# Crystals that contain magnesium compared by density, formation energy and band gap

Each row of the table belongs to one of 13 crystals that contain magnesium and gives density, formation energy and band gap, calculated with PBEsol in VASP.

| crystal | density (g/cm³) | formation energy (eV/atom) | band gap (eV) |
|---|---|---|---|
| Li2MgZnH6 (Fm-3m) | 1.9 | -0.0696 | 0.52 |
| Mg14GaW (Amm2) | 3.0 | 0.1381 | 0.00 |
| Mg4ZnCdO6 (C2/m) | 5.1 | -2.2519 | 2.16 |
| Rb2BaMgP2O8 (P-3m1) | 4.5 | -2.6197 | 5.21 |
| Mg4As2Te (P4/mmm) | 3.6 | -0.3311 | 0.00 |
| Mg5HgTe2Se3S (Cm) | 4.2 | -0.9345 | 1.33 |
| Mg5Hg2TeS6 (R3m) | 4.0 | -0.9457 | 0.00 |
| MgCdO2 (I-42d) | 5.0 | -1.8547 | 1.15 |
| Mg4Al3In (R-3m) | 3.0 | 0.0177 | 0.00 |
| Mg6AgAu (P4/mmm) | 4.9 | -0.2232 | 0.00 |
| LuMgScGe2 (Cmmm) | 6.6 | -0.7550 | 0.00 |
| K2Mg5Sn3 (I4/mmm) | 3.3 | -0.2422 | 0.00 |
| MgAg2GeTe4 (Ama2) | 5.5 | -0.2092 | 0.00 |

- The formation energy is highest for Mg14GaW (0.1381 eV/atom) and lowest for Rb2BaMgP2O8 (-2.6197 eV/atom).
- As a rule, a larger band gap goes with a lower formation energy in this table.
- Against the trend, the formation energy of Li2MgZnH6 (-0.0696 eV/atom) is higher than that of Mg5Hg2TeS6 (-0.9457 eV/atom), even though the band gap of Li2MgZnH6 is larger, 0.52 eV against 0.00 eV.
- A mean formation energy of -2.2421 eV/atom belongs to the 3 crystals that contain oxygen. For the remaining crystals it is -0.3555 eV/atom.

With PBEsol, calculated band gaps usually come out smaller than measured values.